# Computed values for crystals of space group P2_1 that contain antimony: density of states near the Fermi level, lattice parameter b and density

For 6 crystals of space group P2_1 that contain antimony, the density of states near the Fermi level, lattice parameter b and density were calculated with PBE, using VASP 6.6.1, and are collected in the table below. The mean atomic mass in the table is fixed by the formula of each crystal, so no calculation is needed for it. The densities are slightly too low as a rule, since PBE usually gives volumes slightly larger than measured.

| crystal | DOS within 0.2 eV of the Fermi level (states/eV per atom) | b (Å) | density (g/cm³) | mean atomic mass (u) |
|---|---|---|---|---|
| InNi2Sb | 0.462 | 5.198 | 8.724 | 88.5 |
| Mn2AlSb | 0.515 | 4.990 | 7.050 | 64.7 |
| Fe2BSb | 0.669 | 5.024 | 7.270 | 61.1 |
| Ru2BSb | 0.704 | 5.088 | 9.060 | 83.7 |
| Os2BSb | 0.719 | 5.369 | 13.050 | 128.3 |
| MnAlFeSb | 0.777 | 4.940 | 7.291 | 64.9 |

On the whole, the density and the lattice parameter b rise together: where the density is higher, the lattice parameter b is mostly larger too. Compare Ru2BSb with InNi2Sb: the density is higher for Ru2BSb (9.060 g/cm³) than for InNi2Sb (8.724 g/cm³), while the lattice parameter b of Ru2BSb (5.088 Å) is smaller than that of InNi2Sb (5.198 Å). This is an exception to the tendency.